This entry gives formation energy, density and mean nearest-neighbour distance for 11 crystals that contain aluminium. The values come from PBEsol calculations in VASP. Unlike the other columns, the mean atomic mass is derived from the formula.

| crystal | structure | formation energy (eV/atom) | density (g/cm³) | mean nearest-neighbour distance (Å) | mean atomic mass (u) |
|---|---|---|---|---|---|
| AlGa7Sb3As5 | Cm | -0.223 | 5.23 | 2.49 | 78.4 |
| Ti4Al3In | Cmmm | -0.355 | 4.89 | 2.78 | 48.4 |
| Al4Te3S | Pm-3m | -0.235 | 4.78 | 2.83 | 65.3 |
| SrAlSn | P6_3/mmc | -0.482 | 4.66 | 2.93 | 77.8 |
| Al2In2As3P | Pmm2 | -0.321 | 4.53 | 2.47 | 67.4 |
| Al3GaSb2As2 | P3m1 | -0.201 | 4.34 | 2.52 | 68.0 |
| Al2GaN3 | P3m1 | -1.201 | 4.26 | 1.90 | 27.6 |
| VAlO4 | P-42_1m | -2.554 | 4.10 | 1.80 | 23.7 |
| Al2PO5 | P-1 | -2.594 | 3.51 | 1.67 | 20.6 |
| YMgAl | P-62m | -0.176 | 3.40 | 2.91 | 46.7 |
| Al3As2P | Cc | -0.478 | 3.28 | 2.40 | 43.6 |

Density and mean atomic mass tend to rise together. Where the density is higher, the mean atomic mass is mostly higher. Compare Ti4Al3In with Al3GaSb2As2. Ti4Al3In has the higher density (4.89 g/cm³ against 4.34 g/cm³), but its mean atomic mass is lower (48.4 u against 68.0 u). Why is Al3GaSb2As2 less dense than Ti4Al3In with heavier atoms? Its atoms take up more room, 26.005 Å³ per atom against 16.433 Å³. The mean density is 3.77 g/cm³ over the 3 crystals that contain phosphorus. Over the others it is 4.46 g/cm³. For density, the top value is 5.23 g/cm³, for AlGa7Sb3As5. The bottom value is 3.28 g/cm³, for Al3As2P.